**Iridium-doped crystals that contain ruthenium: calculated substitution energy and density of states near the Fermi level**

Listed below are 10 iridium-doped crystals that contain ruthenium with their substitution energy and density of states near the Fermi level, all calculated with PBEsol using VASP 6.6.1.

| crystal | crystal structure | defect | substitution energy (eV) | DOS within 0.4 eV of the Fermi level (states/eV per atom) |
|---|---|---|---|---|
| LaRu4P12 | Im-3 | Ir-doped, cell of 34 atoms | -0.878 | 0.18 |
| NiRuSi2 | P4/mmm | Ir-doped, cell of 32 atoms | 0.417 | 0.37 |
| Co3Ru2Si5 | P4/mmm | Ir-doped, cell of 40 atoms | 0.472 | 0.53 |
| RuO2 | P4_2/mnm | Ir-doped, cell of 24 atoms | 0.661 | 0.60 |
| AlRu | CsCl type | Ir-doped, cell of 32 atoms | -0.865 | 0.70 |
| Ru | fcc | Ir-doped, cell of 27 atoms | -0.314 | 0.99 |
| Rh2Ru5 | C2/m | Ir-doped, cell of 35 atoms | -0.138 | 1.04 |
| TaNbRu6 | P4/mmm | Ir-doped, cell of 32 atoms | -0.812 | 1.08 |
| PtRu | P4/mmm | Ir-doped, −1.6% biaxial strain in the (001) plane, cell of 32 atoms | 0.066 | 1.29 |
| Co3Ru | P6_3/mmc | Ir-doped, cell of 24 atoms | -0.299 | 1.42 |

No clear trend links the density of states near the Fermi level to the substitution energy here. Of all entries, Ir-doped Co3Ru has the highest density of states near the Fermi level (1.42 states/eV per atom) and Ir-doped LaRu4P12 the lowest density of states near the Fermi level (0.18 states/eV per atom). The defects considered here are neutral. Defect energies are given for exchange of atoms with the pure elements.